Each of the 6 films that contain iodine in the table has its band gap, ionisation energy and electron affinity listed, as calculated with r2SCAN in VASP.

| crystal | crystal structure | film | band gap (eV) | ionisation energy (eV) | electron affinity (eV) |
|---|---|---|---|---|---|
| Ca2PI(11-20) | R-3m | 8.6 Å | 1.889 | 3.9 | 2.053 |
| CuI(110) | zinc blende | 10.5 Å | 2.024 | 4.8 | 2.796 |
| InI(010) | Cmcm | 6.2 Å | 2.538 | 5.0 | 2.511 |
| Rb2SiI5Br(100) | I4mm | 15.8 Å | 0.703 | 5.9 | 5.245 |
| TlI(001) | – | 8 Å, Tl at the surface | 3.490 | 6.0 | 2.540 |
| NaIO4(001) | I4_1/a | 8.5 Å | 2.948 | 8.7 | 5.752 |

The highest ionisation energy in the table belongs to NaIO4(001), at 8.7 eV. At the other end is Ca2PI(11-20), with 3.9 eV. Crystals with a larger electron affinity mostly have a higher ionisation energy as well. The tendency does not hold for CuI(110) and InI(010). The electron affinity of CuI(110) is larger, at 2.796 eV against 2.511 eV, but its ionisation energy is lower: 4.8 eV against 5.0 eV.